**Calculated ionisation energy, minimum direct gap and electron affinity of films that contain mercury**

For 8 films that contain mercury, the ionisation energy, minimum direct gap and electron affinity were calculated with LDA, using GPAW 26.7.0, and the results are collected in the following table. These calculations start from structures that had already been relaxed with r2SCAN.

```
crystal            crystal structure    film  ionisation energy (eV)  minimum direct gap (eV)  electron affinity (eV)
ZnHgSeS(11-20)                   R3m   8.1 Å                   5.901                     1.14                     4.8
BeCdHgSe3(11-20)                P3m1   8.1 Å                   5.869                     1.27                     4.6
CdHg4S5(100)                    Imm2   6.2 Å                   5.828                     0.94                     4.9
CdHgS2(100)                   Pca2_1   3.6 Å                   5.769                     1.44                     4.3
HgSe(110)                zinc blende   8.7 Å                   5.547                     0.54                     5.0
Cd2HgTe2Se(11-20)               P3m1   6.8 Å                   5.459                     1.03                     4.4
Hg2TeS(11-20)                    R3m   8.8 Å                   5.431                     0.70                     4.7
HgTe(110)                zinc blende  11.5 Å                   5.094                     0.33                     4.8
```

CdHgS2(100) stands at the upper end of the range, with a minimum direct gap of 1.44 eV, and HgTe(110) at the lower end, with 0.33 eV. As a rule, though with some exceptions, the crystals with a higher ionisation energy are also those with a larger minimum direct gap. ZnHgSeS(11-20) departs from this tendency. Its ionisation energy is higher than that of CdHgS2(100) (5.901 eV against 5.769 eV), yet its minimum direct gap is smaller (1.14 eV against 1.44 eV).